Using GPAW at the PBEsol level, I obtained the maximum atomic spin moments of 12 crystals of space group P-3m1, as listed below. The column of mean atomic mass needs no calculation, since the formula determines it.

```
crystal    mean atomic mass (u)  max. spin moment of an atom (μB)
LaFeO3                       49                             3.859
CaMn2Se3                     64                             4.163
CaMn2S3                      41                             4.112
Ce2O3                        66                             0.810
MnPd9Pt2                    117                             3.817
Fe5Pt                        79                             2.718
Co3Cu2                       61                             1.624
SrMn2P2                      52                             1.785
CaMn2Te3                     89                             4.056
CdCu2SnO4                    53                             0.000
ZnCu2SiO4                    36                             0.000
CaMn2Sb2                     79                             2.849
```

I find no steady trend in the maximum atomic spin moment as one element is replaced by the next heavier one in its group: CaMn2S3 4.112 μB, CaMn2Se3 4.163 μB, CaMn2Te3 4.056 μB. The maximum atomic spin moment and the mean atomic mass do not appear to be related in any clear way here. Of the crystals in the table, 3 contain copper. Their mean maximum atomic spin moment is 0.541 μB, against 3.130 μB for the remaining ones.